Each row of the table belongs to one of 10 crystals of space group P3m1 and shows its density of states near the Fermi level and density, as GPAW 26.7.0 calculates them with PBE.

<table>
<tr><th>crystal</th><th>DOS within 0.2 eV of the Fermi level (states/eV per atom)</th><th>density (g/cm³)</th></tr>
<tr><td>InAuS2</td><td>0.187</td><td>5.87</td></tr>
<tr><td>GeSn2Pb3</td><td>0.208</td><td>6.84</td></tr>
<tr><td>AlInSbN</td><td>0.219</td><td>5.21</td></tr>
<tr><td>Al2CuAg</td><td>0.279</td><td>5.98</td></tr>
<tr><td>Ga3CoCu</td><td>0.303</td><td>7.51</td></tr>
<tr><td>ZnInNiSn</td><td>0.457</td><td>7.59</td></tr>
<tr><td>VMoC</td><td>0.499</td><td>7.47</td></tr>
<tr><td>ZrWC</td><td>0.523</td><td>11.00</td></tr>
<tr><td>ZrHfTaO6</td><td>0.688</td><td>9.29</td></tr>
<tr><td>CoRh</td><td>1.370</td><td>10.52</td></tr>
</table>

In most cases, a crystal with a higher density of states near the Fermi level also shows a higher density. Compare AlInSbN with InAuS2: the density of states near the Fermi level is 0.219 states/eV per atom for AlInSbN and 0.187 states/eV per atom for InAuS2, while the density is 5.21 g/cm³ and 5.87 g/cm³. So the crystal with the higher density of states near the Fermi level here has the lower density. On average, the density is 6.22 g/cm³ for the 3 crystals that contain indium and 8.37 g/cm³ for the rest. The density ranges from 5.21 g/cm³ for AlInSbN to 11.00 g/cm³ for ZrWC. Because PBE usually overestimates volumes slightly, the densities it gives are usually slightly too low.